Listed in this table are 11 crystals with the hcp structure, together with their density of states near the Fermi level and Fermi velocity. All values were calculated with LDA using FLEUR MaX-R8.1. The crystal structures had previously been relaxed with PBEsol, and these calculations were made on the relaxed structures.

```json
[
  {"crystal": "Nb", "DOS within 0.2 eV of the Fermi level (states/eV per atom)": 1.335, "mean Fermi velocity (×10⁵ m/s)": 5.1},
  {"crystal": "Ta", "DOS within 0.2 eV of the Fermi level (states/eV per atom)": 1.260, "mean Fermi velocity (×10⁵ m/s)": 5.1},
  {"crystal": "Pb", "DOS within 0.2 eV of the Fermi level (states/eV per atom)": 0.550, "mean Fermi velocity (×10⁵ m/s)": 10.4},
  {"crystal": "In", "DOS within 0.2 eV of the Fermi level (states/eV per atom)": 0.467, "mean Fermi velocity (×10⁵ m/s)": 13.3},
  {"crystal": "Pr", "DOS within 0.2 eV of the Fermi level (states/eV per atom)": 6.184, "mean Fermi velocity (×10⁵ m/s)": 1.1},
  {"crystal": "Gd", "DOS within 0.2 eV of the Fermi level (states/eV per atom)": 2.561, "mean Fermi velocity (×10⁵ m/s)": 1.9},
  {"crystal": "Au", "DOS within 0.2 eV of the Fermi level (states/eV per atom)": 0.300, "mean Fermi velocity (×10⁵ m/s)": 12.8},
  {"crystal": "Cu", "DOS within 0.2 eV of the Fermi level (states/eV per atom)": 0.322, "mean Fermi velocity (×10⁵ m/s)": 10.0},
  {"crystal": "Fe", "DOS within 0.2 eV of the Fermi level (states/eV per atom)": 1.184, "mean Fermi velocity (×10⁵ m/s)": 3.8},
  {"crystal": "Os", "DOS within 0.2 eV of the Fermi level (states/eV per atom)": 0.580, "mean Fermi velocity (×10⁵ m/s)": 8.0},
  {"crystal": "Sm", "DOS within 0.2 eV of the Fermi level (states/eV per atom)": 11.728, "mean Fermi velocity (×10⁵ m/s)": 0.5}
]
```

The Fermi velocity ranges from 0.5 ×10⁵ m/s for Sm to 13.3 ×10⁵ m/s for In. Crystals with a higher Fermi velocity tend, on the whole, to have a lower density of states near the Fermi level. An exception is found in Nb and Fe. The Fermi velocity of Nb is higher (5.1 ×10⁵ m/s against 3.8 ×10⁵ m/s), but its density of states near the Fermi level, at 1.335 states/eV per atom, is higher than that of Fe, at 1.184 states/eV per atom.